For 16 crystals of space group P4/mmm I calculated the maximum zone-centre phonon frequency without LO shift, formation energy, minimum optical phonon frequency and mean nearest-neighbour distance with PET-OMAD-S, running the calculations in UPET. The results are in the table that follows.

```
crystal,"max. phonon at Γ, no LO shift (cm⁻¹)",formation energy (eV/atom),min. optical phonon at Γ (cm⁻¹),mean nearest-neighbour distance (Å)
SnSb,121,-0.03,29,3.027
CsCdIBr2,148,-1.25,14,3.019
MgZnAu6,233,-0.27,51,2.843
Ta5W4Mo,219,-0.09,38,2.773
Ti2CuAg,238,-0.02,94,2.678
TaPtSi2,347,-0.51,45,2.661
Ti2NbRu3,338,-0.56,104,2.651
AlRh2Mo,341,-0.61,140,2.599
Sr2AgCBr,656,-0.43,32,2.590
Al4CuAg,330,0.08,65,2.522
HfTi2PbS6,423,-0.82,-202,2.503
Sc6CdB2Sb,505,-0.47,76,2.491
Ti6AlInC2,681,-0.64,130,2.252
Nb2CN,555,-0.91,-112,2.206
RbN3,2132,-0.24,100,1.655
KN3,2153,-0.24,92,1.620
```

Crystals with a larger mean nearest-neighbour distance mostly have a lower maximum zone-centre phonon frequency without LO shift. Compare TaPtSi2 with Al4CuAg. Although TaPtSi2 has the larger mean nearest-neighbour distance, 2.661 Å against 2.522 Å, its maximum zone-centre phonon frequency without LO shift of 347 cm⁻¹ is higher than that of Al4CuAg, 330 cm⁻¹.

A negative entry in this table of phonon frequencies stands for an imaginary frequency, and such a frequency tells us that the structure, as given, is not stable.